## Films with (11-20) faces, calculated minimum direct gap and electron affinity

The minimum direct gap and electron affinity of 17 films with (11-20) faces were calculated with r2SCAN, using VASP, and are given in the table. Before these runs, each structure was relaxed with PBEsol.

| crystal | crystal structure | film | minimum direct gap (eV) | electron affinity (eV) |
|---|---|---|---|---|
| InAlSb2(11-20) | R3m | 6.7 Å | 0.46 | 4.716 |
| AlGaSbAs(11-20) | P3m1 | 6.3 Å | 1.09 | 4.557 |
| In3SbPN(11-20) | P3m1 | 8.1 Å | 0.32 | 4.482 |
| B2PN(11-20) | P3m1 | 5.8 Å | 1.29 | 4.321 |
| Ga2In2SbAsN2(11-20) | – | 7 Å, Sb at the surface | 0.44 | 4.304 |
| Al2PN(11-20) | R3m | 8.6 Å | 1.37 | 4.155 |
| InAs(11-20) | wurtzite | 12.9 Å | 1.08 | 4.131 |
| TiTl2F6(11-20) | P-3m1 | 11.8 Å | 3.94 | 4.040 |
| ScInS2(11-20) | – | 7 Å, S at the surface | 1.36 | 3.984 |
| Ga2AsP(11-20) | R3m | 3.9 Å | 2.22 | 3.654 |
| LiInO2(11-20) | R-3m | 9.5 Å | 2.08 | 3.645 |
| Mg3Te2S(11-20) | P3m1 | 10.9 Å | 2.89 | 3.118 |
| Mg3P2(11-20) | P-3m1 | 12.4 Å | 1.43 | 3.030 |
| Mg5SeS4(11-20) | R3m | 6.0 Å | 3.52 | 2.748 |
| MgSiN2(11-20) | P3m1 | 9.3 Å | 2.15 | 2.696 |
| AlBN2(11-20) | P3m1 | 10.0 Å | 3.08 | 2.169 |
| LaH2F(11-20) | P6/mmm | 4.1 Å | 3.68 | 1.385 |

On the whole, electron affinity runs against minimum direct gap: the larger the minimum direct gap, the smaller the electron affinity, with exceptions. Compare TiTl2F6(11-20) and MgSiN2(11-20). TiTl2F6(11-20) has a larger minimum direct gap (3.94 eV vs 2.15 eV), but its electron affinity is larger: 4.040 eV vs 2.696 eV. Electron affinity is largest for InAlSb2(11-20) (4.716 eV) and smallest for LaH2F(11-20) (1.385 eV). For the 4 crystals that contain antimony, mean electron affinity is 4.515 eV. For all others it is 3.314 eV.